Below, 13 crystals that contain cadmium are listed together with their density and bulk modulus. All values were obtained from calculations with PBEsol in the unnamed code.

| crystal | structure | density (g/cm³) | bulk modulus (GPa) |
|---|---|---|---|
| Li2CdGeO4 | Pmn2_1 | 4.7 | 79.9 |
| CaCd | CsCl type | 4.7 | 35.9 |
| CdSn5S6 | C2/m | 5.4 | 59.3 |
| Cd4HgS5 | I-4 | 5.4 | 61.2 |
| Cd4TeSe2S | P3m1 | 5.6 | 49.6 |
| Cd6Te3SeS2 | P31m | 5.6 | 47.3 |
| Zn5Cd2Te7 | R3m | 5.8 | 46.7 |
| Cd4HgTe4Se | Imm2 | 6.2 | 42.9 |
| Cd4S3O | Pm-3m | 6.4 | 91.6 |
| MgZnCdSnO4 | Pmmm | 6.5 | 140.5 |
| Zn3CdSn2O8 | Pm | 6.7 | 144.7 |
| CdO | rock salt | 8.3 | 146.0 |
| Ta2CdMo | Heusler | 13.7 | 199.8 |

As a rule, crystals whose density is higher also have a higher bulk modulus. The tendency is not followed by Cd4HgTe4Se and Li2CdGeO4. Although the density of Cd4HgTe4Se is higher (6.2 g/cm³ against 4.7 g/cm³), its bulk modulus is lower than that of Li2CdGeO4 (42.9 GPa against 79.9 GPa). A similar exception is presented by Zn5Cd2Te7 in comparison with Cd4HgS5. Although a higher density is computed for Zn5Cd2Te7 (5.8 g/cm³, against 5.4 g/cm³ for Cd4HgS5), a bulk modulus of 46.7 GPa is obtained, which is lower than the value of 61.2 GPa for Cd4HgS5.